## Bulk modulus, maximum zone-centre phonon frequency without LO shift and Young's modulus of crystals of space group R-3m

What follows is a table of bulk modulus, maximum zone-centre phonon frequency without LO shift and Young's modulus for 12 crystals of space group R-3m, computed with LDA in SIESTA. Keep in mind that the mean atomic mass is simply worked out from the formula.

| crystal | bulk modulus (GPa) | mean atomic mass (u) | max. phonon at Γ, no LO shift (cm⁻¹) | Young's modulus (GPa) |
|---|---|---|---|---|
| Bi2Te2S | 41.7 | 141 | 197.52 | 61 |
| LiAgCl2 | 48.3 | 46 | 305.17 | 39 |
| SrPbSe2 | 53.9 | 113 | 149.34 | 75 |
| CaPbSe2 | 58.2 | 101 | 207.03 | 83 |
| MgPbSe2 | 63.1 | 97 | 232.90 | 86 |
| Ga2TeS | 67.2 | 75 | 170.46 | 66 |
| LiAgH2 | 72.6 | 29 | 972.16 | 83 |
| Ge2SeS | 72.7 | 64 | 208.01 | 127 |
| HgSnS2 | 77.2 | 96 | 215.42 | 39 |
| In2CN | 156.5 | 64 | 508.71 | 207 |
| C | 162.2 | 12 | 1640.07 | 278 |
| CuPdO2 | 201.0 | 50 | 638.58 | 148 |

The highest bulk modulus in the table belongs to CuPdO2 at 201.0 GPa, and the lowest to Bi2Te2S at 41.7 GPa. Mostly, the crystals with a higher Young's modulus also show a higher bulk modulus. Compare CaPbSe2 with HgSnS2: CaPbSe2 has the higher Young's modulus, 83 GPa against 39 GPa, while its bulk modulus of 58.2 GPa is lower than the 77.2 GPa of HgSnS2. The bulk modulus goes down steadily along MgPbSe2 63.1 GPa, CaPbSe2 58.2 GPa, SrPbSe2 53.9 GPa, as one element moves down its group.